# Exercise on crystals that contain tin: minimum direct gap and mean nearest-neighbour distance

For this exercise we calculated the minimum direct gap and mean nearest-neighbour distance of 13 crystals that contain tin with r2SCAN, using VASP 6.6.1, and collected the results in the table. The mean atomic mass in the table is not a result of the calculations. It follows from the formula alone.

| crystal | minimum direct gap (eV) | mean nearest-neighbour distance (Å) | mean atomic mass (u) |
|---|---|---|---|
| Sn4Pb2Se5S (Cm) | 0.2 | 2.8611 | 109.7 |
| SnPb3Te4 (Pm-3m) | 0.3 | 3.2477 | 156.3 |
| SnPbTeSe (R3m) | 0.4 | 3.0882 | 133.1 |
| MgAg2SnSe4 (I-42m) | 0.4 | 2.5865 | 84.3 |
| HfSnS3O (Cm) | 0.8 | 2.2364 | 68.2 |
| SnS2 (Fd-3m) | 1.6 | 2.5774 | 60.9 |
| SiSn2N4 (spinel) | 2.0 | 1.9234 | 45.9 |
| GeSn3O8 (P312) | 2.8 | 1.8486 | 46.4 |
| Si7SnC8 (P3m1) | 2.9 | 1.8951 | 25.7 |
| ZrSi2Ge4SnO16 (Cm) | 2.9 | 1.8628 | 33.9 |
| GeSnO4 (C2) | 3.2 | 1.7864 | 42.6 |
| BaZr2SnO6 (Pmm2) | 3.3 | 2.1579 | 53.4 |
| Hf2GeSnO8 (P2) | 3.9 | 1.9695 | 56.4 |

- The minimum direct gap is largest for Hf2GeSnO8, at 3.9 eV, and smallest for Sn4Pb2Se5S, at 0.2 eV.
- Compare the mean nearest-neighbour distance with the minimum direct gap: where the first is larger, the second is usually smaller.
- Compare BaZr2SnO6 with GeSn3O8. Although BaZr2SnO6 has the larger mean nearest-neighbour distance of the two (2.1579 Å against 1.8486 Å), its minimum direct gap of 3.3 eV is larger than the 2.8 eV of GeSn3O8.
- Compare also Hf2GeSnO8 with ZrSi2Ge4SnO16. With 1.9695 Å against 1.8628 Å, Hf2GeSnO8 has the larger mean nearest-neighbour distance, while its minimum direct gap is larger: 3.9 eV for Hf2GeSnO8 and 2.9 eV for ZrSi2Ge4SnO16.
- The 3 crystals that contain lead have a mean minimum direct gap of 0.3 eV, the others one of 2.4 eV.

Not all of these crystals need be possible to make. The calculations do not settle that question, and some entries exist only on paper.